I calculated the electron affinity and ionisation energy of 13 sheets that contain chlorine with HSE06, using VASP, and the table lists the results. Before these calculations I relaxed the crystal structures with a different method, PBE+D3(BJ).

```
crystal                                  form  electron affinity (eV)  ionisation energy (eV)
Bi2PICl2                             2 layers                     3.9                    5.47
CuTe2Cl                              2 layers                     4.4                    5.82
NbS2Cl2                              2 layers                     3.7                    6.17
CuCl                                 4 layers                     3.0                    6.80
Al2Cu2Bi2S3Cl8                   single layer                     4.6                    6.97
ZrNCl                            single layer                     4.4                    7.34
InAgCl4                              2 layers                     4.3                    7.67
Bi4BrCl3O4                       single layer                     4.5                    8.12
LiBiCl4                              2 layers                     4.4                    8.16
InClO                                2 layers                     4.7                    8.72
AlCl3                                2 layers                     2.0                    8.82
MgZnCl4                          single layer                     2.8                    8.90
CdCl2           parallel, Cl over a deeper Cl                     3.8                    8.94
```

I find no clear connection between ionisation energy and electron affinity among these crystals.